Below are 8 crystals of space group Pnma that contain sulfur with their band gaps. The values come from calculations with PBEsol, run in the unnamed plane-wave code. The calculations do not give the mean atomic mass. The formula does.

```
crystal  band gap (eV)  mean atomic mass (u)
InS              0.000                 73.44
CuAsS            0.000                 56.84
CaZrS3           0.419                 45.50
CaHfS3           0.464                 62.95
CuSbS2           0.612                 62.36
Bi2Se2S          1.105                121.59
Bi2S3            1.214                102.83
LaLuS3           2.051                 82.01
```

The band gap and the mean atomic mass tend to rise together. A larger band gap mostly goes with a higher mean atomic mass. One exception is CuSbS2. It has a larger band gap than InS (0.612 eV against 0.000 eV), but a lower mean atomic mass (62.36 u against 73.44 u). Compare also LaLuS3 with Bi2Se2S. LaLuS3 has the larger band gap of the two (2.051 eV and 1.105 eV). Even so, the mean atomic mass of LaLuS3 is lower: 82.01 u, against 121.59 u for Bi2Se2S.